Calculated effective electron mass, effective hole mass and band gap for crystals that contain tellurium

This memo covers 7 crystals that contain tellurium. For each one the table gives effective electron mass, effective hole mass and band gap, as calculated with PBEsol in VASP.

```
crystal	electron mass (mₑ)	hole mass (mₑ)	band gap (eV)
TaCu3TeSe3 (R3m)	1.028	0.487	1.332
MgZnCd2Te4 (P222_1)	0.094	0.222	1.145
Zn6WTeN8 (Pm)	0.321	0.994	1.143
Cd5PbTeSe5 (Cm)	0.327	1.070	1.054
GaInCdTe4 (I-4)	0.088	0.174	0.906
GaInHgTe4 (I-4)	0.063	0.130	0.589
Zn2CdHgTe4 (P-42m)	0.039	0.093	0.407
```

The effective electron mass is largest for TaCu3TeSe3, at 1.028 mₑ, and smallest for Zn2CdHgTe4, at 0.039 mₑ. Sorting by effective electron mass mostly sorts by effective hole mass as well: crystals with a larger effective electron mass generally show a larger effective hole mass.

TaCu3TeSe3 and Zn6WTeN8 are a case where it does not hold. TaCu3TeSe3 has 1.028 mₑ for effective electron mass and Zn6WTeN8 has 0.321 mₑ, yet the effective hole mass of TaCu3TeSe3 is smaller, at 0.487 mₑ against 0.994 mₑ. Crystals that contain cadmium (4 of them) average 0.137 mₑ in effective electron mass, compared with 0.471 mₑ for the remainder.